### Crystals that contain strontium compared by elastic constant C13, bulk modulus and Poisson's ratio

Collected below are 12 crystals that contain strontium and their elastic constant C13, bulk modulus and Poisson's ratio, each value the result of a PET-MAD-S 1.6 calculation in UPET 0.3.1.

| crystal | structure | C13 (GPa) | bulk modulus (GPa) | Poisson's ratio |
|---|---|---|---|---|
| SrCdF4 | P4/nmm | 60.8 | 89.99 | 0.370 |
| SrCdF4 | P4/mmm | 59.2 | 90.10 | 0.369 |
| SrPbCl4 | R-3m | 35.0 | 40.96 | 0.350 |
| Sr2AgPt | R3m | 14.8 | 35.48 | 0.330 |
| SrHgN | P4_2/mmc | 25.3 | 57.72 | 0.299 |
| SrLiN | P4_2/mmc | 30.7 | 55.38 | 0.264 |
| SrZrSb2 | R-3m | 40.2 | 52.73 | 0.256 |
| NaSr2SiI | P4mm | 1.3 | 16.52 | 0.256 |
| Sr2PBr | R-3m | 20.0 | 32.86 | 0.246 |
| SrGa2 | P6/mmm | 24.3 | 46.52 | 0.201 |
| BaSrBi | I4/mmm | 13.6 | 23.68 | 0.189 |
| Sr2BiH | P4/mmm | 12.4 | 30.97 | 0.182 |

SrCdF4 (P4/nmm) tops the list for Poisson's ratio with 0.370, while Sr2BiH comes last with 0.182. As a rule, Poisson's ratio and elastic constant C13 rise together in this table. Sr2AgPt and SrZrSb2 go against this tendency. Sr2AgPt has the higher Poisson's ratio (0.330 against 0.256), yet its elastic constant C13 is lower than that of SrZrSb2: 14.8 GPa compared with 40.2 GPa.